## Exercise: outward shift of the neighbours, defect formation energy and maximum shift of a host atom for a set of point defects in crystals that contain sulfur

Consider the following 10 point defects in crystals that contain sulfur. Their outward shift of the neighbours, defect formation energy and maximum shift of a host atom were calculated using UPET 0.3.1 at the PET-OMAD-S level, and the results are given in the table.

| crystal | crystal structure | defect | mean outward shift of neighbours (Å) | defect formation energy (eV) | max. shift of a host atom (Å) |
|---|---|---|---|---|---|
| Mg2SnPb3S6 | P3m1 | Mg vacancy (site 1 of 2), cell of 35 atoms | 0.184 | 3.03 | 0.26 |
| ZnCd3SeS3 | P3m1 | S vacancy (site 2 of 3), cell of 31 atoms | -0.250 | 2.65 | 0.69 |
| CuIr2S4 | spinel | Ir vacancy, cell of 27 atoms | 0.059 | 2.38 | 0.17 |
| SnPb5Se2S4 | C2/m | Sn-on-Se antisite, cell of 24 atoms | -0.004 | 2.14 | 0.26 |
| ZnS | R3m | S vacancy (site 5 of 5), cell of 29 atoms | -0.265 | 2.01 | 0.53 |
| Pb4Te2SeS | C2/m | Se-on-Pb antisite (next to 1 S, 2 Se and 3 Te), cell of 32 atoms | -0.036 | 1.87 | 0.36 |
| As4Se3S3 | – | S vacancy (site 2 of 3), sheet, cell of 29 atoms | -0.115 | 1.25 | 0.35 |
| ScBiTeSeS | – | Te-on-S antisite (next to 2 Bi and 4 Sc), sheet, cell of 20 atoms | 0.143 | 1.13 | 0.24 |
| HfSnTe2S2 | Imma | Sn-on-Te antisite, cell of 24 atoms | -0.170 | 0.16 | 1.04 |
| Pb6SeS5 | P2/m | Se-on-S antisite (site 3 of 3), cell of 24 atoms | 0.056 | 0.05 | 0.06 |

Setting the outward shift of the neighbours against the defect formation energy, we find no consistent pattern in these crystals. Splitting the table, the mean defect formation energy is 1.05 eV for the 3 crystals that contain tellurium and 1.93 eV for the remaining ones. The defects are neutral, and their energies are for atoms exchanged with the pure elements.